The table lists the densities of states near the Fermi level of 13 crystals that contain tantalum, which we calculate with PBE in FLEUR. The crystal structures stem from an earlier relaxation with PBEsol. The column for the mean atomic mass follows from each formula and needs no calculation.

| crystal | structure | mean atomic mass (u) | DOS within 0.2 eV of the Fermi level (states/eV per atom) |
|---|---|---|---|
| TaNbN2 | Imm2 | 75.47 | 0.07 |
| HfTa4C5 | R-3m | 96.23 | 0.27 |
| Ta3WC4 | Pm-3m | 96.84 | 0.35 |
| Zr2HfTaN4 | P-6m2 | 74.74 | 0.36 |
| TaSi2 | P6_422 | 79.04 | 0.36 |
| Ta2W3 | R-3m | 182.68 | 0.40 |
| ZrTaNb2N4 | P4/mmm | 64.25 | 0.44 |
| TaW4N5 | P-6m2 | 98.63 | 0.45 |
| ZrTaCo4Si4 | C2/m | 62.02 | 0.47 |
| TaN | zinc blende | 97.48 | 0.63 |
| Ta3P2C | R32 | 102.80 | 0.67 |
| TiTa2VSi4 | P2/m | 71.63 | 0.68 |
| TaV2 | cubic Laves | 94.28 | 1.29 |

TaV2 gives the highest density of states near the Fermi level, 1.29 states/eV per atom. At the other end, TaNbN2 gives 0.07 states/eV per atom. In this table the mean atomic mass and the density of states near the Fermi level show no clear relation.